# Mean nearest-neighbour distance, density of states near the Fermi level and formation energy across crystals that contain nickel

Calculated values of the mean nearest-neighbour distance, density of states near the Fermi level and formation energy are reported here for 10 crystals that contain nickel. All calculations used LDA as implemented in VASP.

```
crystal,structure,mean nearest-neighbour distance (Å),DOS within 0.2 eV of the Fermi level (states/eV per atom),formation energy (eV/atom)
Mg2Co3Ni3C2,P4mm,1.9989,0.622,-0.19
Cs2TlNiF6,Fm-3m,2.1872,0.228,-2.39
Ni3IrSi3Ge,Pm,2.3020,0.274,-0.57
CoNi2PtSi2,P3m1,2.3414,0.505,-0.58
GaNiAs,half-Heusler,2.4331,0.319,-0.33
TaNi3,I4/mmm,2.5147,0.356,-0.40
Al4Ni2CuAg,P4/mmm,2.5219,0.223,-0.40
NiAgRu2,P4/mmm,2.5620,1.245,0.50
NiAuSn8,C222,2.6896,0.378,-0.14
Zr6NiTe2,P-62m,2.7735,0.608,-0.66
```

The largest mean nearest-neighbour distance in the table belongs to Zr6NiTe2 (2.7735 Å). The smallest belongs to Mg2Co3Ni3C2 (1.9989 Å). The formation energy and the mean nearest-neighbour distance of these crystals do not appear to be related in any systematic way.